Computed minimum direct gaps of selected crystals of three elements

Listed here are the minimum direct gaps of 10 crystals of three elements, as obtained from optB88-vdW calculations run in VASP 6.6.1. The crystal structures had been relaxed with PBE+D3(BJ) before these calculations. The mean atomic mass column needs no calculation, since it follows from the formula alone.

```
crystal  structure  mean atomic mass (u)  minimum direct gap (eV)
PtSnS4        P2/m                    74                    1.080
Lu2SeS2      P-3m1                    99                    1.862
CdSnO2        P4mm                    66                    1.139
SnPbI6          R3                   136                    0.671
ZrHfF8          P2                    42                    5.816
MgSnO2        P4mm                    44                    2.002
Sn2SeS3     Pmc2_1                    69                    0.801
GaInS2         R3m                    62                    0.857
Y2SeS2       P-3m1                    64                    1.879
Rb5PI2      P4/mmm                    89                    0.590
```

On the whole, a larger minimum direct gap goes together with a lower mean atomic mass in this table. The tendency does not hold for Lu2SeS2 and Sn2SeS3. With 1.862 eV against 0.801 eV, Lu2SeS2 has the larger minimum direct gap, but with 99 u against 69 u, its mean atomic mass is higher. CdSnO2 and GaInS2 form a further exception. Of the two, CdSnO2 has the larger minimum direct gap, 1.139 eV versus 0.857 eV for GaInS2. Its mean atomic mass, however, is higher: 66 u for CdSnO2 and 62 u for GaInS2. The largest minimum direct gap in the table belongs to ZrHfF8, at 5.816 eV. The smallest belongs to Rb5PI2, at 0.590 eV.